### Table of elastic constant C11 and Poisson's ratio: crystals that contain antimony

We ran MACE-MPA-0 calculations in MACE for 15 crystals that contain antimony, and the table shows the resulting elastic constant C11 and Poisson's ratio. Mean atomic masses are taken from the formulas and are not part of the calculated output.

```
crystal    structure  C11 (GPa)  Poisson's ratio  mean atomic mass (u)
K2NbSbO6       Fm-3m      327.1           0.2063                 38.89
Na2NbSbO6     P4/mmm      353.6           0.2452                 35.66
Ba2AlSbO6      Fm-3m      200.0           0.2620                 51.94
Sc5PtSb3    P6_3/mcm      143.8           0.2685                 87.24
Ga3SbAs2        P3m1       92.8           0.2818                 80.13
Mn2FeSb        F-43m      151.6           0.2947                 71.87
GaInSbAs         R3m       83.9           0.2975                 95.31
Al2InSb3        P3m1       79.3           0.2993                 89.01
PbBiSbO6        P312      183.7           0.3000                 70.44
InAlSb2         P3m1       70.8           0.3008                 96.33
Al5SbAs4       I-4m2      122.8           0.3136                 55.64
In6SbAs5        P3m1       80.0           0.3282                 98.77
LaRhSb         P-62m      124.7           0.3527                121.19
ScCdSbS          R3m       42.7           0.3907                 77.80
HgSiSbN         P3m1       85.5           0.4147                 91.11
```

On the whole, Poisson's ratio and elastic constant C11 move in opposite directions here: a higher Poisson's ratio usually comes with a lower elastic constant C11. The trend does not hold for LaRhSb and Al2InSb3. LaRhSb has a higher Poisson's ratio than Al2InSb3 (0.3527 and 0.2993). Its elastic constant C11 of 124.7 GPa is still higher than the 79.3 GPa of Al2InSb3. A further case is PbBiSbO6 compared with Ga3SbAs2. Here PbBiSbO6 has the higher Poisson's ratio, 0.3000 against 0.2818, and still its elastic constant C11 (183.7 GPa) is higher than that of Ga3SbAs2 (92.8 GPa).